Calculated values of electron affinity, minimum direct gap and ionisation energy for 12 single layers are collected in the table. The calculations used vdW-DF2 in SIESTA. All structures come from an earlier relaxation with PBE+D3(BJ), a different method.

```
crystal	electron affinity (eV)	minimum direct gap (eV)	ionisation energy (eV)
ZrGeTe4	4.16	0.785	4.852
P	4.17	0.879	5.051
BiSbTe3	4.24	1.117	5.239
GaTe	3.91	1.821	5.472
SiP2	4.00	1.597	5.532
MoSeS	4.21	1.594	5.794
GaSe	3.95	2.139	5.967
W4MoS10	4.24	1.879	6.116
InSe	4.51	1.726	6.148
In3Se2S	4.52	1.809	6.225
HfS3	5.05	1.258	6.228
ZrHfS4	5.47	1.146	6.602
```

As a rule, a larger electron affinity goes with a higher ionisation energy in this table. Against the trend, the ionisation energy of BiSbTe3 (5.239 eV) is lower than that of GaSe (5.967 eV), even though the electron affinity of BiSbTe3 is larger, 4.24 eV against 3.95 eV. For the 5 crystals that contain sulfur, the mean electron affinity comes to 4.70 eV. The other crystals give a mean of 4.13 eV.